**Table of minimum direct gaps for crystals of four elements**

The table below lists the minimum direct gaps of 11 crystals of four elements, calculated with PBE0 in the unnamed code. The crystal structures were relaxed with LDA before these calculations. The mean atomic mass needs no calculation, since the formula alone fixes it.

| crystal | structure | mean atomic mass (u) | minimum direct gap (eV) |
|---|---|---|---|
| Mg3Pb5Te6Se2 | Cm | 127 | 1.575 |
| Mg3Cd5Te6Se2 | R3m | 97 | 2.154 |
| Ba2TaBiO6 | I4/m | 76 | 4.443 |
| Ga2In3As2P3 | Imm2 | 73 | 2.014 |
| Ti2SnPb3O9 | Cm | 65 | 4.639 |
| Ca2TaBiO6 | I4/m | 57 | 4.225 |
| Y2ScInN4 | R-3m | 49 | 3.253 |
| ScInCdO4 | R3m | 48 | 3.554 |
| InGaZnO4 | R3m | 45 | 3.846 |
| Y2ScGaN4 | R-3m | 44 | 3.128 |
| Y2ScAlN4 | R-3m | 38 | 2.953 |

Looking at the minimum direct gap, Mg3Pb5Te6Se2 is at the low end of the table with 1.575 eV and Ti2SnPb3O9 at the high end with 4.639 eV. No clear link between the mean atomic mass and the minimum direct gap shows up in these results. In the series Y2ScAlN4 2.953 eV, Y2ScGaN4 3.128 eV, Y2ScInN4 3.253 eV, only one element changes, moving down its group, and the minimum direct gap goes up at every step. For the 5 crystals that contain oxygen, the mean minimum direct gap is 4.141 eV, while the other crystals average 2.513 eV.